For 14 crystals of three elements, I computed the volume per atom, density and net spin moment per atom with VASP at the PBEsol level, and the results are collected in the following table. The mean atomic mass is fixed by the formula of each crystal and is therefore not a calculated result.

```
crystal    structure  volume per atom (Å³)  mean atomic mass (u)  density (g/cm³)  net moment per atom (μB)
EuPdSb      P6_3/mmc                  24.0                 126.7            8.777                      2.17
NdClO           Cmme                  17.6                  65.2            6.155                      0.00
Mn3Zn4Ag        Cmmm                  13.5                  66.8            8.217                      1.09
Fe3CoAu2        P3m1                  13.5                 103.4           12.731                      1.61
Fe3Ni3Pt2       Pmmm                  12.0                  91.7           12.660                      1.38
Ti3WO8          C222                  11.7                  38.0            5.397                      0.10
Co3Ni2Ru3       Pmm2                  11.4                  74.7           10.908                      0.11
MnCo2Ge      Heusler                  11.3                  61.4            9.024                      1.25
MgCu4O5       P6_3mc                  11.3                  35.8            5.280                      0.01
Hf4Cr3N7        C2/m                  10.3                  69.1           11.120                      0.50
TiCo2O4       spinel                  10.2                  32.8            5.324                      0.86
VFeC            P3m1                   9.8                  39.6            6.705                      0.28
VGeO4        P-42_1m                   9.6                  31.3            5.405                      0.17
NbCr2N3         Immm                   9.2                  39.8            7.182                      0.73
```

Among these crystals, the volume per atom reaches its maximum of 24.0 Å³ for EuPdSb and its minimum of 9.2 Å³ for NbCr2N3. The table shows a general trend of higher mean atomic masses in crystals with larger volumes per atom. Ti3WO8 does not fit this tendency: its volume per atom is larger than that of Hf4Cr3N7 (11.7 Å³ against 10.3 Å³), yet its mean atomic mass is lower (38.0 u against 69.1 u). Co3Ni2Ru3 and MgCu4O5 have nearly the same volume per atom (11.4 Å³ and 11.3 Å³), yet their mean atomic masses differ clearly: 74.7 u against 35.8 u.